# Results for selenium-doped crystals that contain chlorine: distance to the site's neighbours, maximum gap near the Fermi level, change in volume per atom and substitution energy

The calculations used PBEsol as implemented in VASP 6.6.1. They were carried out for 9 selenium-doped crystals that contain chlorine. The table gives the resulting distance to the site's neighbours, maximum gap near the Fermi level, change in volume per atom and substitution energy.

```
crystal	crystal structure	defect	mean distance to neighbours (Å)	max. gap near the Fermi level (eV)	change in volume (%)	substitution energy (eV)
Cs2ReCl6	Fm-3m	Se-doped, cell of 36 atoms	2.3038	0.524	-0.091	1.840
CaCl2	Pnnm	Se-doped, cell of 24 atoms	2.8727	3.531	1.469	3.182
Na2HCl	R-3m	Se-doped, −0.8% biaxial strain in the (0001) plane, cell of 28 atoms	2.8451	3.413	1.675	3.510
Ca3AsCl3	Pm-3m	Se-doped, cell of 28 atoms	2.8127	1.750	0.572	2.362
CsRbSCl6	F-43m	Se-doped, cell of 36 atoms	2.4070	2.196	0.809	-1.060
Na3ClO	Pm-3m	Se-doped, cell of 40 atoms	3.1138	2.105	0.506	2.424
Cu4BrCl3	P3m1	Se-doped, cell of 32 atoms	2.2831	0.520	0.980	0.647
CsRbCl2	P4/mmm	Se-doped, cell of 32 atoms	3.5216	3.461	1.073	3.322
K4Na4AsPCl2	Pm	Se-doped, cell of 24 atoms	3.2289	0.212	-0.804	0.705
```

Se-doped Na2HCl has the largest change in volume per atom of the table, 1.675 %. Se-doped K4Na4AsPCl2 has the smallest, -0.804 %. Where the change in volume per atom is larger, the maximum gap near the Fermi level is mostly larger too. Se-doped Cu4BrCl3 and Se-doped Na3ClO go against this tendency. Se-doped Cu4BrCl3 has the larger change in volume per atom, 0.980 % against 0.506 %. Yet its maximum gap near the Fermi level is smaller, 0.520 eV against 2.105 eV. Each defect is neutral. Its energy counts exchanged atoms against the pure elements.